Crystals with the zinc-blende structure: band gaps

Take 10 crystals with the zinc-blende structure. Their band gaps were worked out with r2SCANh in VASP 6.6.1, and that is what the table shows. The starting point is a set of structures relaxed with PBEsol, a different method from the one behind these results. The mean atomic mass isn't a result of the calculations. It follows directly from the formula.

```
crystal,band gap (eV),mean atomic mass (u)
AlN,4.64,20.49
ScN,3.54,29.48
AlAs,2.28,50.95
ZnSe,2.58,72.18
CdS,2.19,72.23
AlSb,1.95,74.37
GaSb,0.99,95.74
InSb,0.58,118.29
PbS,1.31,119.63
HgTe,0.00,164.09
```

Looking across the table, a higher mean atomic mass tends to come with a smaller band gap. Compare ZnSe with AlAs. The mean atomic mass is higher for ZnSe (72.18 u against 50.95 u), but the band gap of ZnSe is larger (2.58 eV against 2.28 eV). AlN comes out with the largest band gap in the table, 4.64 eV, while HgTe has the smallest, 0.00 eV. The 3 crystals that contain aluminium have a mean band gap of 2.96 eV, while the others average 1.60 eV.